# Films that contain phosphorus: surface energy and density of states near the Fermi level

The table below lists the surface energy and density of states near the Fermi level of 8 films that contain phosphorus, calculated with PBE in ABINIT 10.8.3.

| crystal | crystal structure | film | surface energy (J/m²) | DOS within 0.2 eV of the Fermi level (states/eV per atom) |
|---|---|---|---|---|
| MoP(11-20) | WC type | 11.3 Å | 2.38 | 0.7 |
| Ru2AsP(010) | Pmc2_1 | 6.5 Å | 1.88 | 0.6 |
| TaNbP2(11-20) | P-6m2 | 10.0 Å | 2.44 | 0.5 |
| TaP(11-20) | WC type | 10.0 Å | 2.55 | 0.5 |
| ScAl2P3(11-20) | P-6m2 | 5.4 Å | 1.04 | 0.4 |
| Ir2P(111) | antifluorite | 9.7 Å | 1.83 | 0.3 |
| ScP(001) | rock salt | 15.9 Å | 0.75 | 0.1 |
| B4AsPN2(11-20) | R3m | 7.4 Å | −0.03 | 0.1 |

Ordering the crystals by surface energy shows that the density of states near the Fermi level mostly follows. Those with a higher surface energy usually have a higher density of states near the Fermi level. A counterexample is provided by TaP(11-20) and MoP(11-20). The former has the higher surface energy, 2.55 J/m² as opposed to 2.38 J/m², but the lower density of states near the Fermi level, 0.5 states/eV per atom as opposed to 0.7 states/eV per atom.